**Band gap, ionisation energy and surface energy of films with (001) faces**

The values of band gap, ionisation energy and surface energy shown here for 7 films with (001) faces were obtained from calculations with LDA, run in CP2K 2026.2.

```
crystal,crystal structure,film,band gap (eV),ionisation energy (eV),surface energy (J/m²)
MgF2(001),rutile,7.7 Å,5.82,7.893,1.370
CaMoO4(001),I4_1/a,5.5 Å,3.63,7.647,0.696
CdCl2(001),Pnnm,9.7 Å,2.32,7.378,0.479
SnO2(001),Fd-3m,4.5 Å,1.31,6.797,1.064
TiO2(001),C2/m,12.5 Å,2.51,7.246,0.802
CdBiS2Cl(001),Pnma,12.5 Å,0.86,5.271,0.579
ZnBi(001),Pbca,4.1 Å,0.62,4.288,0.407
```

Of all the entries, MgF2(001) reaches the largest band gap and ZnBi(001) the smallest, with 5.82 eV and 0.62 eV respectively. There is a general tendency for a larger band gap to go with a higher ionisation energy. The tendency does not hold for TiO2(001) and CdCl2(001). Although the band gap of TiO2(001) is larger (2.51 eV compared with 2.32 eV), its ionisation energy of 7.246 eV is lower than the 7.378 eV of CdCl2(001).